Calculated mean nearest-neighbour distance and band gap for crystals that contain selenium

HISS+SOC calculations in the unnamed code supply the mean nearest-neighbour distance and band gap for the 13 crystals that contain selenium of this table. No calculation is needed for the mean atomic mass, which the formula fixes.

```
crystal,structure,mean atomic mass (u),mean nearest-neighbour distance (Å),band gap (eV)
SiSeS,P4/mbm,46.4,2.4116,0.00
LiGaSe2,I-42d,58.7,2.4344,3.59
GeSeS,P4/mbm,61.2,2.4311,0.00
ZnCu2GeSe4,I-42m,72.6,2.3952,1.32
SnSeS,P4/mbm,76.6,2.4875,0.00
GeSe2,I-42d,76.9,2.3508,2.95
LiTaSe3,R3c,85.0,2.4633,1.30
ZrSe,NiAs type,85.1,2.7346,0.00
Zr6TeSe5,P-62m,89.1,2.7305,0.00
Zr3Te2Se,Cmcm,101.3,2.8111,0.00
GeSn2Te2Se2,C2/m,103.3,2.8531,0.00
BaW2Se6,C2/m,108.8,2.5296,1.25
GeSn2Te3Se,Cm,110.3,2.8198,0.00
```

The mean nearest-neighbour distance and the mean atomic mass mostly rise together across the table. Compared with GeSe2, LiGaSe2 has the larger mean nearest-neighbour distance (2.4344 Å against 2.3508 Å) and still the lower mean atomic mass (58.7 u against 76.9 u).

Likewise, ZrSe does not follow the tendency relative to BaW2Se6. Its mean nearest-neighbour distance is larger (2.7346 Å against 2.5296 Å), and its mean atomic mass is nevertheless lower (85.1 u against 108.8 u). The mean nearest-neighbour distance increases steadily along SiSeS 2.4116 Å, GeSeS 2.4311 Å, SnSeS 2.4875 Å, where only one element changes down its group. At 2.8531 Å, the mean nearest-neighbour distance of GeSn2Te2Se2 is the largest in the table. That of GeSe2, at 2.3508 Å, is the smallest.